Below are 13 films that contain niobium with their surface energy and ionisation energy. The values come from PBE calculations in GPAW.

\begin{tabular}{lrrrr}
\hline
crystal & crystal structure & film & surface energy (J/m²) & ionisation energy (eV) \\
\hline
NbNO(110) & I4\_1md & 9.7 Å & 1.3 & 6.29 \\
MgNb2O6(100) & P-42\_1m & 9.5 Å & 0.7 & 7.74 \\
Nb2O5(100) & C2/m & 19.4 Å & 0.6 & 5.85 \\
LiNbS2(11-20) & P6\_3/mmc & 8.4 Å & 1.5 & 4.14 \\
NbInO4(001) & P2/c & 5.2 Å & 1.0 & 6.93 \\
Ta2Nb3N5(100) & C2 & 5.2 Å & 3.0 & 3.35 \\
TaNbO5(010) & P2\_1/m & 5.8 Å & 0.6 & 6.19 \\
NbAlO4(010) & Cmmm & 9.9 Å & 0.4 & 7.06 \\
LuNbO4(001) & P2\_1 & 10.7 Å & 1.7 & 3.82 \\
Nb2AsP(010) & Pc & 14.5 Å & 1.9 & 4.06 \\
NaNbO2(11-20) & P6\_3/mmc & 7.4 Å & 1.7 & 2.56 \\
ScNbSi2(010) & Pmn2\_1 & 13.9 Å & 1.8 & 2.30 \\
Nb3N5(001) & Cmcm & 15.5 Å & 1.4 & 4.72 \\
\hline
\end{tabular}

Crystals with a higher surface energy mostly have a lower ionisation energy. Compare NbInO4(001) with Nb2O5(100): the surface energy is 1.0 J/m² and 0.6 J/m² respectively, so NbInO4(001) has the higher surface energy, yet its ionisation energy is higher (6.93 eV against 5.85 eV). Nb2AsP(010) and NaNbO2(11-20) are a further exception. Nb2AsP(010) has the higher surface energy (1.9 J/m² against 1.7 J/m²), yet its ionisation energy of 4.06 eV is higher than that of NaNbO2(11-20), which is 2.56 eV. At 7.74 eV, the ionisation energy of MgNb2O6(100) is the highest in the table. That of ScNbSi2(010), 2.30 eV, is the lowest.